Below are calculated values of the lattice parameter a and band gap for 10 crystals of space group I-42d that contain nitrogen, obtained with LDA in Quantum ESPRESSO.

```
crystal,a (Å),band gap (eV)
CaGeN2,5.3768,2.971
CaTiN2,5.3323,2.569
NaPN2,4.9215,4.629
InAlN2,4.6567,1.487
MgGeN2,4.6504,2.826
MgSiN2,4.5636,3.369
TiAlN2,4.4801,0.000
LiPN2,4.4701,3.559
GaAlN2,4.4002,3.078
CuPN2,4.3673,1.851
```

No consistent trend links the band gap to the lattice parameter a in these data. The band gap is largest for NaPN2 (4.629 eV) and smallest for TiAlN2 (0.000 eV). The mean band gap is 1.522 eV among the 3 crystals that contain aluminium and 3.111 eV among those that do not.